This table holds the maximum shift of a host atom and outward shift of the neighbours that I calculated for 15 molybdenum vacancies. The calculations were done with PBE in the unnamed plane-wave code.

```
crystal      crystal structure                                      defect  max. shift of a host atom (Å)  mean outward shift of neighbours (Å)
Cs2MoCl6                 Fm-3m                Mo vacancy, cell of 35 atoms                          0.706                                   0.7
WMoO6                     P4mm                Mo vacancy, cell of 31 atoms                          0.876                                  -0.1
V2Mo8Si3Ge3                 C2  Mo vacancy (9-fold site), cell of 31 atoms                          0.246                                  -0.1
VMoN2                 P6_3/mmc                Mo vacancy, cell of 31 atoms                          0.081                                   0.0
AlW3Mo2N6                   Cm  Mo vacancy (site 2 of 2), cell of 35 atoms                          0.179                                   0.0
WMo3N4                   P-3m1  Mo vacancy (site 2 of 2), cell of 31 atoms                          0.097                                   0.0
MoN                     P6_3mc  Mo vacancy (site 1 of 2), cell of 31 atoms                          0.132                                   0.0
LaMo6S8                    R-3                Mo vacancy, cell of 29 atoms                          0.126                                   0.0
TiMo2Si6                  C222                Mo vacancy, cell of 35 atoms                          0.147                                  -0.1
W2MoN3                    P3m1  Mo vacancy (site 2 of 2), cell of 47 atoms                          0.185                                   0.0
TaW2Mo2N5                 P3m1  Mo vacancy (site 2 of 2), cell of 39 atoms                          0.155                                   0.0
NbMoN2                    P3m1  Mo vacancy (site 2 of 2), cell of 31 atoms                          0.127                                   0.0
MoSi2                   P6_222                Mo vacancy, cell of 26 atoms                          0.116                                  -0.1
Ba2CaMoO6                 I4/m                Mo vacancy, cell of 39 atoms                          0.206                                   0.1
MoC                    WC type                Mo vacancy, cell of 35 atoms                          0.126                                   0.1
```

Within this set, the maximum shift of a host atom does not follow the outward shift of the neighbours in any recognizable manner. I find the largest maximum shift of a host atom for the Mo vacancy in WMoO6 (0.876 Å) and the smallest for the Mo vacancy in VMoN2 (0.081 Å).